Below are the ionisation energy, mean nearest-neighbour distance and band gap for 8 single layers. I computed every value with HSE06+D3 in VASP.

| crystal | ionisation energy (eV) | mean nearest-neighbour distance (Å) | band gap (eV) |
|---|---|---|---|
| Ga2SnI6 | 6.47 | 2.636 | 3.08 |
| BiSe2 | 5.87 | 2.564 | 1.85 |
| AlIn2Se3 | 6.48 | 2.492 | 2.79 |
| SbSe2 | 5.47 | 2.489 | 1.69 |
| AsSe2 | 5.82 | 2.362 | 2.63 |
| NbBr2O | 6.39 | 2.208 | 1.94 |
| SiS | 5.51 | 2.144 | 1.08 |
| HfW2O8 | 10.16 | 1.788 | 5.38 |

The band gap of HfW2O8, 5.38 eV, is the largest band gap here, while that of SiS, 1.08 eV, is the smallest band gap. Crystals with a higher ionisation energy mostly have a larger band gap as well, though not in every case. Compare BiSe2 and AsSe2. The ionisation energy of BiSe2 is higher (5.87 eV against 5.82 eV), and still its band gap is smaller (1.85 eV against 2.63 eV).